Crystals of space group P2: band gaps

Below you'll find band gaps for 9 crystals of space group P2. These are calculated values. I used VASP with r2SCAN. The structures were relaxed with PBEsol before these calculations. The mean atomic mass follows from the formula alone. The calculations don't give it.

| crystal | mean atomic mass (u) | band gap (eV) |
|---|---|---|
| ZrSiO4 | 31 | 5.111 |
| Hf2TiGeO8 | 50 | 3.524 |
| Hf2TiSnO8 | 54 | 3.476 |
| K3Na3Sb2O8 | 35 | 2.606 |
| CdHgW2O8 | 67 | 2.603 |
| ScCuW2O8 | 50 | 0.949 |
| Ge2Sb | 89 | 0.000 |
| AuPdSn6Bi2 | 143 | 0.000 |
| WMoSi4 | 65 | 0.000 |

There is a rough inverse trend. A higher mean atomic mass mostly comes with a smaller band gap. Compare Hf2TiGeO8 with K3Na3Sb2O8. Hf2TiGeO8 has a higher mean atomic mass (50 u against 35 u). Its band gap, though, is larger: 3.524 eV against 2.606 eV. I split the table. The 6 crystals that contain oxygen average 3.045 eV in band gap. The remaining ones average 0.000 eV.